**Calculated minimum direct gaps of crystals that contain scandium**

Using Elk 10.4.9, the minimum direct gaps of 16 crystals that contain scandium were calculated with AM05. The results are set out in the table below. All structures had first been relaxed with PBEsol, and the calculations were then done on them. The mean atomic mass is not a result of the calculations. It follows directly from the chemical formula.

| crystal | structure | mean atomic mass (u) | minimum direct gap (eV) |
|---|---|---|---|
| ScBN2 | P3m1 | 20.9 | 1.962 |
| NaScO2 | R-3m | 25.0 | 4.707 |
| ScAlN2 | P4/mmm | 25.0 | 0.589 |
| ScAlN2 | R-3m | 25.0 | 2.487 |
| ScAl2InN4 | P3m1 | 33.7 | 1.632 |
| YScAlN3 | P3m1 | 33.8 | 1.395 |
| Sc5InN6 | C2/m | 35.3 | 1.174 |
| ScGaN2 | P3m1 | 35.7 | 2.351 |
| ScGaN2 | R-3m | 35.7 | 2.831 |
| Sc2SeO2 | I4/mmm | 40.2 | 2.001 |
| YScGaN3 | P3m1 | 40.9 | 1.720 |
| ScInN2 | P3m1 | 46.9 | 1.524 |
| ScInN2 | R-3m | 46.9 | 2.566 |
| ScTaO4 | P-4m2 | 48.3 | 2.944 |
| YScInN3 | P3m1 | 48.5 | 1.979 |
| ScPbSe2I | I-4m2 | 107.4 | 1.125 |

The largest minimum direct gap in the table belongs to NaScO2, at 4.707 eV, and the smallest to ScAlN2 (P4/mmm), at 0.589 eV. Knowing the minimum direct gap of a crystal in this table tells us little about its mean atomic mass. If we separate the 3 crystals that contain oxygen from the rest, we find a mean minimum direct gap of 3.217 eV for them and of 1.795 eV for the others. Along ScAlN2 (R-3m) 2.487 eV, ScGaN2 (R-3m) 2.831 eV, ScInN2 (R-3m) 2.566 eV, where one element moves down its group while the rest stay the same, the minimum direct gap follows no consistent direction. Whether all of these crystals can be made is not something calculations of this sort can settle. Some of them exist only on paper.